Crystals of space group Pmm2 that contain selenium: effective electron mass, density and volume per atom

We calculated the effective electron mass, density and volume per atom of 11 crystals of space group Pmm2 that contain selenium with r2SCAN, using the unnamed plane-wave code. The results are listed below.

| crystal | electron mass (mₑ) | density (g/cm³) | volume per atom (Å³) |
|---|---|---|---|
| HgPbSeS | 0.3 | 6.632 | 32.5 |
| W3SeO12 | 0.6 | 6.347 | 13.4 |
| CdPbSeS | 0.4 | 5.576 | 32.1 |
| MnCd3Se4 | 0.1 | 5.275 | 27.9 |
| ZnCdSeS | 0.1 | 5.011 | 23.9 |
| MgZn5Se6 | 0.1 | 4.899 | 23.3 |
| BeCdSeS | 0.2 | 4.627 | 20.9 |
| MgZn2Se3 | 0.2 | 4.541 | 23.9 |
| MgCdSeS | 0.2 | 4.003 | 25.7 |
| RbYSeO | 0.4 | 3.692 | 30.3 |
| RbScSeO | 0.5 | 3.490 | 26.8 |

The volume per atom ranges from 13.4 Å³ for W3SeO12 to 32.5 Å³ for HgPbSeS. Sorting the rows by effective electron mass leaves the volume per atom without any recognisable pattern.